A table of maximum atomic spin moment, maximum gap near the Fermi level and defect formation energy for point defects in crystals that contain aluminium

We calculated the maximum atomic spin moment, maximum gap near the Fermi level and defect formation energy of 8 point defects in crystals that contain aluminium with PBEsol, using Quantum ESPRESSO. The results are shown in the table below.

\begin{tabular}{lrrrrr}
\hline
crystal & crystal structure & defect & max. spin moment of an atom (μB) & max. gap near the Fermi level (eV) & defect formation energy (eV) \\
\hline
Al4SiO8 & C2/m & Al vacancy (4-fold site), cell of 25 atoms & 0.5 & 4.5 & 12.032 \\
Al2GaInN4 & Pm & In vacancy, cell of 31 atoms & 0.5 & 1.2 & 5.902 \\
YAl4GaN6 & Cm & N interstitial, cell of 37 atoms & 0.3 & 1.0 & 3.071 \\
AlGaAsP & Pmm2 & As interstitial, cell of 33 atoms & 0.1 & 0.4 & 3.397 \\
Sc2AlIn2N5 & Imm2 & Sc vacancy (site 2 of 2), cell of 29 atoms & 0.1 & 1.5 & 9.053 \\
AlGaO3 & R-3 & Al interstitial, cell of 41 atoms & 0.1 & 2.6 & 5.227 \\
GaAl3N4 & P-43m & N vacancy, cell of 31 atoms & 0.1 & 2.5 & 5.365 \\
Al4C3 & R-3m & C vacancy (6-fold site), +1.5\% biaxial strain in the (0001) plane, cell of 48 atoms & 0.1 & 0.6 & 2.434 \\
\hline
\end{tabular}

The maximum gap near the Fermi level spans a range from 0.4 eV for the As interstitial in AlGaAsP up to 4.5 eV for the Al vacancy in Al4SiO8. These are the smallest and largest values in the table. In this table, a higher defect formation energy mostly comes with a larger maximum gap near the Fermi level. We should read this as a tendency, since not every pair of crystals follows it. The In vacancy in Al2GaInN4 does not follow this pattern. Its defect formation energy of 5.902 eV is higher than the 5.227 eV of the Al interstitial in AlGaO3, yet its maximum gap near the Fermi level, 1.2 eV, is smaller than that of the Al interstitial in AlGaO3 (2.6 eV).

All defects in this section are neutral. Their energies refer to atoms being exchanged with the pure elements.